Lattice parameter a, density and formation energy for a set of crystals of space group Fd-3m that contain nitrogen

For this exercise I calculated the lattice parameter a, density and formation energy of 7 crystals of space group Fd-3m that contain nitrogen with PET-OMAD-S, running UPET, and collected the results in the table below. The formula alone fixes the mean atomic mass, so this column does not depend on the calculations.

```
crystal  a (Å)  density (g/cm³)  mean atomic mass (u)  formation energy (eV/atom)
Ge3N4    8.226            6.537                 39.13                       −0.15
Si3N4    7.747            4.008                 20.04                       −1.18
Sn3N4    9.039            7.413                 58.88                        0.04
Zr2CN    9.220            7.066                 52.12                       −1.52
ScGaN2   8.701            5.756                 35.67                       −1.11
Zr3N4    9.071            5.867                 47.10                       −1.67
Nb2CN    8.851            8.118                 52.96                       −0.97
```

Of all entries, Zr2CN has the largest lattice parameter a, at 9.220 Å, and Si3N4 the smallest, at 7.747 Å. On the whole, lattice parameter a rises with mean atomic mass in this table, though not in every case. There are exceptions, such as Sn3N4 and Zr2CN: Sn3N4 has the higher mean atomic mass (58.88 u against 52.12 u), yet its lattice parameter a is smaller (9.039 Å against 9.220 Å). Take the series Si3N4 7.747 Å, Ge3N4 8.226 Å, Sn3N4 9.039 Å. One element goes down its group step by step, and each step raises the lattice parameter a.